## Computed band gap and Poisson's ratio of selected crystals that contain yttrium

This table gives the band gap and Poisson's ratio of 18 crystals that contain yttrium, as obtained from PBEsol calculations carried out in the unnamed code.

\begin{tabular}{lrrr}
\hline
crystal & structure & band gap (eV) & Poisson's ratio \\
\hline
YInCO & P6\_3mc & 1.1 & 0.277 \\
YMg & CsCl type & 0.0 & 0.287 \\
LaYSi2O7 & C2 & 4.8 & 0.341 \\
Y3Sb2S & P-3m1 & 0.0 & 0.253 \\
YNbO4 & P2/c & 3.4 & 0.311 \\
Y3BiSe2O4 & Amm2 & 1.7 & 0.326 \\
YNbN2 & P6\_3/mmc & 0.0 & 0.226 \\
La2YCu3O6 & C2/m & 2.4 & 0.384 \\
YS2 & C2/m & 1.7 & 0.326 \\
YSc2InAs4 & I4/mmm & 0.0 & 0.284 \\
Y3ScO & Pm-3m & 0.0 & 0.314 \\
YScSb & P4/nmm & 0.0 & 0.255 \\
YTaC2 & R-3m & 0.0 & 0.210 \\
Y3Mg2Zn & P-3m1 & 0.0 & 0.279 \\
Y3InN4 & I4/mmm & 0.8 & 0.230 \\
YScAlGaN4 & Pm & 1.8 & 0.375 \\
Y3InO6 & Pc & 3.6 & 0.321 \\
YMnAl & P4/nmm & 0.0 & 0.321 \\
\hline
\end{tabular}

Looking down the table, one sees that the band gap mostly follows the Poisson's ratio: crystals with a higher Poisson's ratio usually have a larger band gap. YMnAl is an exception to this trend: its Poisson's ratio is higher than that of YInCO (0.321 against 0.277), yet its band gap is smaller (0.0 eV against 1.1 eV). Here, too, the tendency does not hold for YMg compared with Y3InN4. With 0.287, YMg has the higher Poisson's ratio of the two (against 0.230 for Y3InN4), but its band gap, 0.0 eV, is smaller than that of Y3InN4, 0.8 eV. If the table is split into the 7 crystals that contain oxygen and the others, the mean Poisson's ratio is 0.325 for the first group and 0.277 for the second. Although the Poisson's ratio of YNbO4 (0.311) is close to that of Y3ScO (0.314), the two differ clearly in band gap, with 3.4 eV and 0.0 eV. Of all entries, La2YCu3O6 shows the highest Poisson's ratio, at 0.384, while YTaC2 shows the lowest Poisson's ratio, at 0.210.